Here are the calculated formation energy and Young's modulus of 11 crystals of four elements. Method: PBEsol, run in Quantum ESPRESSO.

```
crystal	structure	formation energy (eV/atom)	Young's modulus (GPa)
ZnBeHgTe3	P3m1	-0.22	56
BaSrHN	Cm	-0.64	57
In4SbAs2P	P-42m	-0.14	64
Ca6SiGeN2	Fm-3m	-0.76	101
Al2BSb2As	I-4m2	0.07	103
InCu3Rh2O6	C2/m	-0.83	112
YScTa2O8	P2	-3.30	131
Sc3Al3Ga2Ir	P-62m	-0.81	185
ScAlGa2O6	R-3	-2.57	254
MgAl2GeN4	I-4	-1.06	256
Al2GaBN4	I-42m	-1.10	363
```

The Young's modulus is highest for Al2GaBN4, with 363 GPa, and lowest for ZnBeHgTe3, with 56 GPa. In most cases, the crystal with the higher formation energy has the lower Young's modulus. Compare Al2BSb2As and BaSrHN. Al2BSb2As has a higher formation energy (0.07 eV/atom, against -0.64 eV/atom for BaSrHN), but a higher Young's modulus (103 GPa, against 57 GPa). A further case is MgAl2GeN4 against YScTa2O8. With -1.06 eV/atom, MgAl2GeN4's formation energy is higher than the -3.30 eV/atom of YScTa2O8. Even so, MgAl2GeN4's Young's modulus of 256 GPa is higher than the 131 GPa of YScTa2O8. For the 3 crystals that contain gallium, the Young's modulus averages 267 GPa. The remaining crystals average 110 GPa.